Below you will find 6 crystals of two elements. Their net spin moments per atom were computed with RPBE in GPAW. The geometries come from an earlier relaxation with LDA. Unlike the other columns, the mean atomic mass is taken from the formula and not from the calculations.

```
crystal   structure  mean atomic mass (u)  net moment per atom (μB)
MnNi3    Cu3Au type                  57.8                      1.12
Mn2As        P4/nmm                  61.6                      0.00
MnPt3    Cu3Au type                 160.0                      1.05
MnPd3    Cu3Au type                  93.5                      1.10
MnGe          P2_13                  63.8                      0.66
MnZn3    Cu3Au type                  62.8                      0.49
```

We do not see any clear link between mean atomic mass and net spin moment per atom for these crystals. In the series MnNi3 1.12 μB, MnPd3 1.10 μB, MnPt3 1.05 μB, only one element changes, moving down a group, and the net spin moment per atom decreases every time.